**Calculated mean nearest-neighbour distance, density of states at the Fermi level and Fermi velocity across crystals of two elements**

For 7 crystals of two elements, the table gives the mean nearest-neighbour distance, density of states at the Fermi level and Fermi velocity that VASP 6.6.1 yields at the RPBE level. We derive the mean atomic mass from the formula, not from the calculations.

| crystal | structure | mean nearest-neighbour distance (Å) | DOS at the Fermi level (states/eV per atom) | mean atomic mass (u) | mean Fermi velocity (×10⁵ m/s) |
|---|---|---|---|---|---|
| TiSi2 | Immm | 2.6549 | 0.472 | 35 | 6.04 |
| AlAg | Pmmn | 2.7376 | 0.247 | 67 | 9.44 |
| TaW3 | Fm-3m | 2.7845 | 0.433 | 183 | 7.01 |
| NbMo | Cmmm | 2.7936 | 0.627 | 94 | 7.66 |
| NbW | Cmmm | 2.8100 | 0.659 | 138 | 7.19 |
| TiAl2 | I4/mmm | 2.8271 | 0.517 | 34 | 5.13 |
| TaNb | Cmmm | 2.8863 | 1.446 | 137 | 5.29 |

The mean nearest-neighbour distance reaches its maximum for TaNb (2.8863 Å) and its minimum for TiSi2 (2.6549 Å). A larger mean nearest-neighbour distance tends to go with a higher density of states at the Fermi level in this set. AlAg and TiSi2 run against this tendency: AlAg has the larger mean nearest-neighbour distance of the two (2.7376 Å against 2.6549 Å), yet its density of states at the Fermi level, 0.247 states/eV per atom, is lower than that of TiSi2, 0.472 states/eV per atom.